**Table of maximum shift of a host atom and defect formation energy for oxygen interstitials in crystals that contain germanium**

This table covers 13 oxygen interstitials in crystals that contain germanium. For each crystal it gives maximum shift of a host atom and defect formation energy, as calculated with MACE-MPA-0 in MACE 0.3.16.

| crystal | crystal structure | defect | max. shift of a host atom (Å) | defect formation energy (eV) |
|---|---|---|---|---|
| Si2Ge3C3 | P3m1 | O interstitial, cell of 33 atoms | 0.8 | -2.299 |
| Si8Ge3Sn | Cm | O interstitial, cell of 25 atoms | 0.4 | -2.664 |
| Si3Ge6Sn | R3m | O interstitial, cell of 31 atoms | 0.5 | -2.292 |
| TiGeO4 | P-42_1m | O interstitial, cell of 25 atoms | 0.5 | 2.118 |
| SiGe | Cm | O interstitial, cell of 33 atoms | 0.4 | -2.769 |
| Si5GeN8 | I-4 | O interstitial, cell of 29 atoms | 0.6 | 2.046 |
| GeSn2Te2Se | P3m1 | O interstitial, cell of 25 atoms | 1.0 | -1.417 |
| CsRbGeF6 | F-43m | O interstitial, cell of 37 atoms | 1.0 | 1.972 |
| Si2GeSnO8 | C2 | O interstitial, cell of 25 atoms | 0.6 | 1.535 |
| Ti5Ge3 | P6_3/mcm | O interstitial, cell of 33 atoms | 0.1 | -5.188 |
| Hf2Ge | I4/mcm | O interstitial, cell of 25 atoms | 0.1 | -4.433 |
| BaSrAl7Ge | P4mm | O interstitial, cell of 31 atoms | 0.3 | -4.513 |
| Si2Ge5 | C2/m | O interstitial, cell of 29 atoms | 0.5 | -2.089 |

Of the crystals in the table, the O interstitial in TiGeO4 has the highest defect formation energy, at 2.118 eV. The lowest defect formation energy belongs to the O interstitial in Ti5Ge3, at -5.188 eV. A higher defect formation energy mostly goes with a larger maximum shift of a host atom. This is a tendency, not a strict rule. The tendency fails for the O interstitial in TiGeO4 and the O interstitial in Si2Ge3C3. The defect formation energy is 2.118 eV for the O interstitial in TiGeO4 and -2.299 eV for the O interstitial in Si2Ge3C3. The maximum shift of a host atom is 0.5 Å for the O interstitial in TiGeO4 and 0.8 Å for the O interstitial in Si2Ge3C3, so that of the O interstitial in TiGeO4 is smaller. All defects here carry no charge. Atoms are exchanged with the pure elements in the energy reference.